Using VASP with r2SCAN, the phonon-limited hole mobility at 300 K and band gap were calculated for 8 crystals with the half-Heusler structure that contain germanium. The table below shows what came out. Mobilities combine HSE06 bands (VASP) with GGA electron–phonon couplings (Quantum ESPRESSO).

| crystal | hole mobility at 300 K (cm²/(V s)) | band gap (eV) |
|---|---|---|
| ScAuGe | 758 | 0.38 |
| ZrPtGe | 180 | 1.36 |
| ZrPdGe | 151 | 0.75 |
| HfPdGe | 133 | 0.68 |
| TaIrGe | 108 | 1.19 |
| TiPtGe | 86 | 1.09 |
| TiPdGe | 70 | 0.75 |
| BaSrGe | 16 | 0.36 |

In this table, the phonon-limited hole mobility at 300 K and the band gap do not seem to be related in any clear way. The phonon-limited hole mobility at 300 K spans a range from 16 cm²/(V s) for BaSrGe up to 758 cm²/(V s) for ScAuGe. These are the lowest and highest values in the table. Look at the series TiPdGe 70 cm²/(V s), ZrPdGe 151 cm²/(V s), HfPdGe 133 cm²/(V s). The crystals share all elements but one, and that one moves down a group. The phonon-limited hole mobility at 300 K changes along the way, but not always in the same direction.